For 6 crystals of space group P-6m2, the density of states near the Fermi level and volume per atom were calculated with LDA in CP2K 2026.2, and the results are collected below.

```
crystal    DOS within 0.2 eV of the Fermi level (states/eV per atom)  volume per atom (Å³)
Ga2CdSnO6                                                       0.10                 12.32
In2CdSnO6                                                       0.10                 13.43
Ga5Hg                                                           0.34                 18.52
MoSnTe4                                                         0.35                 27.23
Al2CdSnO6                                                       0.10                 11.91
MgGa5                                                           0.40                 18.17
```

On the whole, the density of states near the Fermi level is higher where the volume per atom is larger, although the rule is not strict. Ga5Hg and MgGa5 provide a counterexample. The volume per atom of Ga5Hg is larger (18.52 Å³ against 18.17 Å³), but the density of states near the Fermi level of Ga5Hg is lower (0.34 states/eV per atom against 0.40 states/eV per atom).

These results say nothing about whether every crystal listed can be synthesised, and some are known only as computed structures.